Calculated values of the elastic constant C33 and density are presented for 8 crystals with the rutile structure. The calculations were carried out with Quantum ESPRESSO 7.5 at the PBE level.

<table>
<tr><th>crystal</th><th>C33 (GPa)</th><th>density (g/cm³)</th></tr>
<tr><td>HfO2</td><td>457.88</td><td>9.1</td></tr>
<tr><td>RuO2</td><td>526.70</td><td>6.9</td></tr>
<tr><td>SnO2</td><td>377.48</td><td>6.7</td></tr>
<tr><td>GeO2</td><td>500.53</td><td>5.9</td></tr>
<tr><td>TeO2</td><td>245.92</td><td>5.9</td></tr>
<tr><td>ZnF2</td><td>180.72</td><td>4.7</td></tr>
<tr><td>TiO2</td><td>474.94</td><td>4.1</td></tr>
<tr><td>SiO2</td><td>689.86</td><td>4.1</td></tr>
</table>

The data provide no clear evidence of a correlation between the elastic constant C33 and the density. Values of the elastic constant C33 range from 180.72 GPa for ZnF2 to 689.86 GPa for SiO2. For SiO2 689.86 GPa, GeO2 500.53 GPa, SnO2 377.48 GPa, where one element moves down its group while the rest of the composition is unchanged, each step lowers the elastic constant C33.